For 10 crystals of space group P3m1 that contain sulfur, we calculated degree of spin polarisation near the Fermi level, maximum atomic spin moment and density of states near the Fermi level with LDA, using GPAW. The results are given in the following table. The crystal structures used here had been relaxed beforehand with PBE+D3(BJ).

| crystal | degree of spin polarisation (%) | max. spin moment of an atom (μB) | DOS within 0.2 eV of the Fermi level (states/eV per atom) |
|---|---|---|---|
| VSn2Se3S3 | 61.47 | 1.097 | 0.27 |
| VSnSeS3 | 74.44 | 1.083 | 0.43 |
| VSnSe2S2 | 68.76 | 1.063 | 0.41 |
| ZrVSe2S2 | 50.78 | 1.008 | 0.39 |
| HfVSe3S | 28.20 | 0.905 | 0.39 |
| HfNbVS6 | 18.14 | 0.877 | 0.45 |
| HfTaVS6 | 10.61 | 0.751 | 0.44 |
| VWTe2S2 | 31.66 | 0.496 | 0.44 |
| VWSe3S | 11.60 | 0.494 | 0.43 |
| VReTeS3 | 13.75 | 0.328 | 0.89 |

The density of states near the Fermi level ranges from 0.27 states/eV per atom for VSn2Se3S3 to 0.89 states/eV per atom for VReTeS3. When the crystals are compared pairwise, the one with the larger maximum atomic spin moment mostly has the lower density of states near the Fermi level. An exception is found in VSnSeS3 and HfVSe3S. The maximum atomic spin moment is 1.083 μB for VSnSeS3 and 0.905 μB for HfVSe3S, so VSnSeS3 has the larger maximum atomic spin moment, while its density of states near the Fermi level, 0.43 states/eV per atom, is higher than that of HfVSe3S, 0.39 states/eV per atom.